The table lists the formation energy, volume per atom and density of 11 crystals of space group R3m that contain phosphorus, calculated with PBE+D3(BJ) in VASP. Unlike the other quantities, the mean atomic mass is obtained from the formula rather than from the calculations.

| crystal | formation energy (eV/atom) | volume per atom (Å³) | mean atomic mass (u) | density (g/cm³) |
|---|---|---|---|---|
| Cd2PI | -0.2683 | 31.12 | 95.7 | 5.10 |
| Mg2PCl | -0.8515 | 24.39 | 28.8 | 1.96 |
| Al2B3PN4 | -0.7671 | 8.85 | 17.3 | 3.25 |
| SnPbBiP | 0.1743 | 37.27 | 141.5 | 6.30 |
| AlAgPCl | -0.4145 | 18.95 | 50.3 | 4.41 |
| NbPCl | -0.5784 | 20.40 | 53.1 | 4.32 |
| MgCuPI | -0.4251 | 22.03 | 61.4 | 4.63 |
| InBiPCl | -0.3697 | 26.70 | 97.6 | 6.07 |
| MgSnP2 | -0.2320 | 24.71 | 51.2 | 3.44 |
| AlAuPBr | -0.2447 | 20.01 | 83.7 | 6.95 |
| GePbP2 | 0.1616 | 26.94 | 85.4 | 5.27 |

SnPbBiP has the highest formation energy in the table (0.1743 eV/atom), and Mg2PCl the lowest formation energy (-0.8515 eV/atom). The data show a tendency for the density to be higher in crystals whose formation energy is higher. The tendency does not hold for MgSnP2 relative to MgCuPI: with -0.2320 eV/atom against -0.4251 eV/atom, MgSnP2 has the higher formation energy, but its density of 3.44 g/cm³ is lower than that of MgCuPI, 4.63 g/cm³. A mean formation energy of -0.5535 eV/atom is found for the 4 crystals that contain chlorine, against -0.2288 eV/atom for the rest. Not all of these crystals are necessarily accessible. Calculations of this kind do not decide the question, and some crystals exist only on paper.